# Table of minimum direct gaps for crystals that contain oxygen

The minimum direct gaps given here for 11 crystals that contain oxygen are results of LDA calculations run in SIESTA. Before these calculations, the structures were relaxed with PBEsol. The mean atomic mass is fixed by the formula of each crystal.

| crystal | structure | mean atomic mass (u) | minimum direct gap (eV) |
|---|---|---|---|
| Li2AlGaO4 | C2/m | 21.82 | 5.003 |
| Mg2SnO3 | P-3m1 | 35.89 | 1.006 |
| TaNbAg2O6 | R3 | 58.56 | 1.662 |
| Hf3TiO8 | P-4m2 | 59.28 | 2.281 |
| MgZnO2 | R3m | 30.42 | 1.619 |
| In2Si2O7 | C2/m | 36.16 | 2.720 |
| In6AsPO8 | P23 | 57.68 | 0.405 |
| AgNO3 | R3c | 33.97 | 1.609 |
| Hf3GeO8 | Amm2 | 61.34 | 2.392 |
| SiO2 | P3_221 | 20.03 | 6.101 |
| Ba2SrCaTi4O12 | I4/mmm | 39.29 | 1.793 |

The minimum direct gap ranges from 0.405 eV for In6AsPO8 to 6.101 eV for SiO2. No clear trend links the mean atomic mass to the minimum direct gap here.

Whether all of these crystals can be made is not shown by the calculations. Some exist only on paper.